**Table of density, volume per atom and formation energy for crystals that contain lutetium**

This entry gives density, volume per atom and formation energy for 12 crystals that contain lutetium. The values come from PET-OMat-S calculations in UPET.

```
crystal             density (g/cm³)  volume per atom (Å³)  formation energy (eV/atom)
LaLuB4C4 (P4/m)                6.28                 10.71                     -0.4570
LuB2C2 (P4/mbm)                7.53                  9.73                     -0.4788
LuFe2B2 (I4/mmm)               9.22                 11.10                     -0.4738
LuTe (zinc blende)             6.51                 38.60                     -0.6841
CsRbLu2Se4 (C2/m)              5.93                 30.95                     -1.6917
Lu2Co3Si5 (Ibam)               7.70                 14.38                     -0.7585
LuTe (WC type)                 9.02                 27.84                     -1.1224
LuInCu2 (Heusler)              9.92                 17.45                     -0.3208
LaLu3S4 (Pm-3m)                7.81                 21.06                     -1.8681
Lu3Te3N (P-62m)                8.09                 27.03                     -1.3249
LuAuGe (P6_3mc)               12.14                 20.27                     -0.7844
LuCuIN (P3m1)                  7.82                 20.15                     -0.8466
```

The volume per atom of LuTe (zinc blende) is 38.60 Å³, the largest here. The volume per atom of LuB2C2 is 9.73 Å³, the smallest here. There is a tendency here. Crystals with a larger volume per atom usually have a lower formation energy.

Compare LuTe (zinc blende) with LaLu3S4. LuTe (zinc blende) has the larger volume per atom (38.60 Å³ against 21.06 Å³), but its formation energy is higher (-0.6841 eV/atom against -1.8681 eV/atom). LuInCu2 and LuB2C2 also break the trend. LuInCu2 has the larger volume per atom (17.45 Å³ against 9.73 Å³), but its formation energy of -0.3208 eV/atom is higher than the -0.4788 eV/atom of LuB2C2. Split the table by whether the crystals contain tellurium. The 3 that do have a mean volume per atom of 31.16 Å³. The others average 17.31 Å³.